Density of states near the Fermi level and work function for a set of single layers

For 12 single layers, the density of states near the Fermi level and work function were calculated with WC using GPAW. The values are given below. Structural relaxation was done separately with PBEsol, and the relaxed structures were used as input.

```
crystal	DOS within 0.2 eV of the Fermi level (states/eV per atom)	work function (eV)
Ta2PdS6	0.159	5.546
Zr2Sn2Se7S	0.195	5.863
ZrSnSe4	0.202	5.842
Nb3SnSe2S6	0.392	5.403
TaSnSe4	0.421	5.268
NbSnSe4	0.435	5.363
VSnSe4	0.450	5.422
TiBrO	0.511	4.825
CuBi2S4	0.539	5.707
MoSnSe4	0.553	5.231
VBrO	0.775	4.959
NbTeSe	0.938	5.100
```

- Where a crystal has a larger work function than another, its density of states near the Fermi level is in most cases lower.
- An exception is found for CuBi2S4 and TaSnSe4: CuBi2S4 has the larger work function of the two (5.707 eV against 5.268 eV), yet its density of states near the Fermi level is higher (0.539 states/eV per atom against 0.421 states/eV per atom).
- Of the crystals listed, 4 contain sulfur. Their mean density of states near the Fermi level is 0.321 states/eV per atom, against 0.536 states/eV per atom for the remainder.
- Of all entries, NbTeSe has the highest density of states near the Fermi level, at 0.938 states/eV per atom, while Ta2PdS6 has the lowest density of states near the Fermi level, at 0.159 states/eV per atom.